For 10 crystals of three elements, the formation energy and mean nearest-neighbour distance were obtained from rev-vdW-DF2 calculations carried out in VASP, and the results are compiled below. Unlike the other quantities, the mean atomic mass is fixed by the chemical formula and requires no calculation.

<table>
<tr><th>crystal</th><th>structure</th><th>formation energy (eV/atom)</th><th>mean nearest-neighbour distance (Å)</th><th>mean atomic mass (u)</th></tr>
<tr><td>Sb2TeSe2</td><td>R-3m</td><td>-0.196</td><td>2.903</td><td>105.8</td></tr>
<tr><td>GaBS2</td><td>P-6m2</td><td>-0.455</td><td>2.081</td><td>36.2</td></tr>
<tr><td>Si7PbC4</td><td>P3m1</td><td>0.144</td><td>2.009</td><td>37.7</td></tr>
<tr><td>Sn6Se5S</td><td>Amm2</td><td>-0.486</td><td>2.722</td><td>94.9</td></tr>
<tr><td>Sn2SeS</td><td>Cm</td><td>-0.531</td><td>2.696</td><td>87.1</td></tr>
<tr><td>ReMo3S8</td><td>Imm2</td><td>-0.883</td><td>2.402</td><td>60.9</td></tr>
<tr><td>ZnCdSe2</td><td>P4mm</td><td>-0.107</td><td>2.616</td><td>83.9</td></tr>
<tr><td>AlB2Sb3</td><td>Fmm2</td><td>0.809</td><td>2.222</td><td>69.0</td></tr>
<tr><td>Ge3SnSe4</td><td>Cc</td><td>-0.301</td><td>2.614</td><td>81.6</td></tr>
<tr><td>ZrTiTe4</td><td>P-3m1</td><td>-0.801</td><td>2.837</td><td>108.2</td></tr>
</table>

As a general tendency, crystals whose mean nearest-neighbour distance is larger also have a higher mean atomic mass. This tendency is not followed by Sb2TeSe2 and ZrTiTe4. Although the mean nearest-neighbour distance of Sb2TeSe2 is larger (2.903 Å against 2.837 Å), its mean atomic mass of 105.8 u is lower than the 108.2 u of ZrTiTe4. With 2.903 Å, the mean nearest-neighbour distance of Sb2TeSe2 is the largest in the set. The smallest mean nearest-neighbour distance, 2.009 Å, is calculated for Si7PbC4.